# On the outward shift of the neighbours and maximum shift of a host atom of point defects in crystals that contain tantalum

The following table gives the outward shift of the neighbours and maximum shift of a host atom of 11 point defects in crystals that contain tantalum. Every value in it was calculated with EAM in LAMMPS.

```
crystal  crystal structure                                                               defect  mean outward shift of neighbours (Å)  max. shift of a host atom (Å)
Ta3W4                   R3                                   W-on-Ta antisite, cell of 35 atoms                                −0.011                           0.03
Ta2W                P4/mmm                                          W vacancy, cell of 23 atoms                                −0.073                           0.10
Ta                     bcc                                         Ta vacancy, cell of 31 atoms                                −0.061                           0.06
TaMo3                 R-3m                                         Ta vacancy, cell of 31 atoms                                −0.055                           0.06
TaW2                  Fmmm                                   Ta-on-W antisite, cell of 36 atoms                                 0.011                           0.03
TaW3                 Fm-3m                                   W-on-Ta antisite, cell of 32 atoms                                 0.001                           0.03
TaFe2          cubic Laves                                  Fe-on-Ta antisite, cell of 24 atoms                                −0.002                           0.00
Ta8W                I4/mmm                    W-on-Ta antisite (14-fold site), cell of 27 atoms                                −0.014                           0.04
Ta4WMo5             P4/mmm                           Ta vacancy (site 2 of 2), cell of 39 atoms                                −0.044                           0.05
TaCo2                 R-3m  Ta vacancy, +1% biaxial strain in the (111) plane, cell of 23 atoms                                 0.010                           0.03
Ta7W                 Im-3m                                          W vacancy, cell of 31 atoms                                −0.070                           0.08
```

As a rough rule, the larger the maximum shift of a host atom, the smaller the outward shift of the neighbours, with some exceptions. Compare the Ta-on-W antisite in TaW2 and the Fe-on-Ta antisite in TaFe2. The maximum shift of a host atom is 0.03 Å for the Ta-on-W antisite in TaW2 and 0.00 Å for the Fe-on-Ta antisite in TaFe2, the outward shift of the neighbours 0.011 Å and −0.002 Å. Here the crystal with the larger maximum shift of a host atom has the larger outward shift of the neighbours, contrary to the trend.